For 11 crystals of space group Fmmm, the bulk modulus and formation energy given below were calculated with PBEsol using the unnamed code.

```
crystal       bulk modulus (GPa)  formation energy (eV/atom)
In3Ru2Pb                   108.2                        0.09
Cr2Pd3Pt3                  231.4                       -0.16
Fe2Co3Pd3                  207.1                        0.04
TaNbSi                     215.3                       -0.62
Fe2Co3Ni3                  221.0                       -0.04
TaW6                       305.9                       -0.04
W2MoSi6                    228.3                       -0.50
HfTaSi                     185.2                       -0.70
AlW2                       233.3                        0.03
Ca2LiMg2B3N6                99.0                       -1.02
TaMoSi                     240.0                       -0.46
```

Among these crystals, Ca2LiMg2B3N6 has the lowest bulk modulus, 99.0 GPa, while that of TaW6 is highest, 305.9 GPa. The formation energy and the bulk modulus vary here without a clear connection. The 3 crystals that contain tungsten have a mean bulk modulus of 255.8 GPa, the others one of 188.4 GPa.